## Table of maximum zone-centre phonon frequency without LO shift, refractive index, formation energy and minimum optical phonon frequency for crystals of space group I-42m

All 7 crystals of space group I-42m in the table were run through Quantum ESPRESSO 7.5 with PBEsol to obtain their maximum zone-centre phonon frequency without LO shift, refractive index, formation energy and minimum optical phonon frequency.

| crystal | max. phonon at Γ, no LO shift (cm⁻¹) | long-wavelength refractive index | formation energy (eV/atom) | min. optical phonon at Γ (cm⁻¹) |
|---|---|---|---|---|
| KAg2PS4 | 518 | 2.5 | -0.50 | 27.8 |
| CsAg2PS4 | 513 | 2.5 | -0.48 | 28.2 |
| Al2GaBN4 | 807 | 2.3 | -1.10 | 263.2 |
| MgCu2SiS4 | 501 | 2.6 | -0.75 | 82.0 |
| MgZn3Se4 | 293 | 2.6 | -0.79 | 67.0 |
| Al4AsP3 | 428 | 2.9 | -0.54 | 120.2 |
| Mg2GaAgSe4 | 281 | 2.6 | -0.81 | 42.3 |

Set side by side, maximum zone-centre phonon frequency without LO shift and refractive index mostly run against each other, a higher maximum zone-centre phonon frequency without LO shift going with a lower refractive index. Compared with Mg2GaAgSe4, Al4AsP3 has a higher maximum zone-centre phonon frequency without LO shift, 428 cm⁻¹ against 281 cm⁻¹, and nevertheless a higher refractive index, 2.9 against 2.6. Mean maximum zone-centre phonon frequency without LO shift: 358 cm⁻¹ for the 3 crystals that contain magnesium, 566 cm⁻¹ for all others. Looking down the maximum zone-centre phonon frequency without LO shift column, the values run from 281 cm⁻¹ for Mg2GaAgSe4 to 807 cm⁻¹ for Al2GaBN4.

Whether every crystal listed here can actually be made is not settled by calculations like these, and some are known only on paper.